Notes on shear modulus, formation energy and elastic constant C12 in crystals that contain silicon

For each of 6 crystals that contain silicon, the shear modulus, formation energy and elastic constant C12 were calculated with LAK, using VASP, and are entered in the table.

| crystal | structure | shear modulus (GPa) | formation energy (eV/atom) | C12 (GPa) |
|---|---|---|---|---|
| SiGe | zinc blende | 65.4 | 0.044 | 47.5 |
| SiSn | zinc blende | 43.3 | 0.188 | 39.4 |
| FeSi | P2_13 | 168.8 | 0.033 | 138.8 |
| HfSiC2 | P-4m2 | 60.7 | -0.075 | 58.6 |
| HfPtSi | half-Heusler | 73.6 | -1.080 | 131.4 |
| SiGe | R-3m | 64.7 | 0.033 | 39.2 |

- The highest elastic constant C12 in the table is that of FeSi (138.8 GPa), the lowest that of SiGe (R-3m) (39.2 GPa).
- The elastic constant C12 broadly follows the shear modulus: a higher shear modulus usually comes with a higher elastic constant C12.
- The trend fails for SiGe (zinc blende) and HfSiC2. Although the shear modulus of SiGe (zinc blende) is higher (65.4 GPa, against 60.7 GPa), its elastic constant C12 is lower, at 47.5 GPa against 58.6 GPa.